## Results for films that contain silver: electron affinity, minimum direct gap and ionisation energy

I ran LDA calculations in GPAW for 6 films that contain silver, and the table gives their electron affinity, minimum direct gap and ionisation energy. Before these calculations, I relaxed the crystal structures with PBE.

<table>
<tr><th>crystal</th><th>crystal structure</th><th>film</th><th>electron affinity (eV)</th><th>minimum direct gap (eV)</th><th>ionisation energy (eV)</th></tr>
<tr><td>LiAgF2(110)</td><td>Pmn2_1</td><td>8.5 Å</td><td>5.2</td><td>1.7</td><td>6.8</td></tr>
<tr><td>Cu3AgO2(0001)</td><td>–</td><td>12 Å, O at the surface</td><td>5.0</td><td>0.9</td><td>5.7</td></tr>
<tr><td>AgInTe2(11-20)</td><td>R3m</td><td>4.7 Å</td><td>4.1</td><td>1.4</td><td>5.5</td></tr>
<tr><td>CuAgBr2(11-20)</td><td>P3m1</td><td>8.3 Å</td><td>4.3</td><td>1.1</td><td>5.4</td></tr>
<tr><td>Cu6Ag2SeO3(0001)</td><td>–</td><td>12 Å, Se at the surface</td><td>4.4</td><td>0.9</td><td>5.3</td></tr>
<tr><td>CuAgAs2S2(100)</td><td>Pmn2_1</td><td>3.9 Å</td><td>4.9</td><td>0.3</td><td>5.2</td></tr>
</table>

Where the ionisation energy is higher, the minimum direct gap is mostly larger too. An exception to this is Cu3AgO2(0001). Its ionisation energy (5.7 eV) is higher than that of CuAgBr2(11-20) (5.4 eV), yet its minimum direct gap (0.9 eV) is smaller than the 1.1 eV of CuAgBr2(11-20). In this set, LiAgF2(110) has the largest minimum direct gap and CuAgAs2S2(100) the smallest minimum direct gap, with values of 1.7 eV and 0.3 eV.